Below are ionisation energy, electron affinity and band gap of 10 films with (11-20) faces. The values come from r2SCAN calculations run in the unnamed plane-wave code. Before this step, each structure was relaxed with LDA.

| crystal | crystal structure | film | ionisation energy (eV) | electron affinity (eV) | band gap (eV) |
|---|---|---|---|---|---|
| MgSiO3(11-20) | R-3 | 7.1 Å | 6.94 | 2.597 | 4.341 |
| In2S3(11-20) | R-3 | 9.7 Å | 6.83 | 5.172 | 1.654 |
| Ga5AsP2N2(11-20) | R3m | 3.6 Å | 5.87 | 3.358 | 2.515 |
| Hg2AsI(11-20) | R3m | 6.7 Å | 5.58 | 3.704 | 1.872 |
| Ga2AsP(11-20) | R3m | 5.8 Å | 5.39 | 4.944 | 0.442 |
| In4As3N(11-20) | R3m | 8.1 Å | 5.26 | 4.374 | 0.885 |
| MgSnN2(11-20) | R3m | 5.1 Å | 5.04 | 4.689 | 0.350 |
| Al2InBSb4(11-20) | R3m | 10.5 Å | 4.68 | 4.186 | 0.497 |
| SiGe3(11-20) | R3m | 9.8 Å, H-capped | 4.55 | 3.295 | 1.257 |
| MgSnTeS(11-20) | R3m | 18.3 Å | 4.19 | 3.542 | 0.644 |

MgSiO3(11-20) has the largest band gap, 4.341 eV. MgSnN2(11-20) has the smallest, 0.350 eV. A larger band gap generally goes with a higher ionisation energy, though not in every case. SiGe3(11-20) and Ga2AsP(11-20) go against this tendency. SiGe3(11-20) has the larger band gap (1.257 eV against 0.442 eV), yet its ionisation energy is lower: 4.55 eV against 5.39 eV. Comparing MgSnTeS(11-20) with MgSnN2(11-20) gives a further exception. With 0.644 eV, the band gap of MgSnTeS(11-20) is larger than the 0.350 eV of MgSnN2(11-20), but the ionisation energy of MgSnTeS(11-20) is lower: 4.19 eV versus 5.04 eV.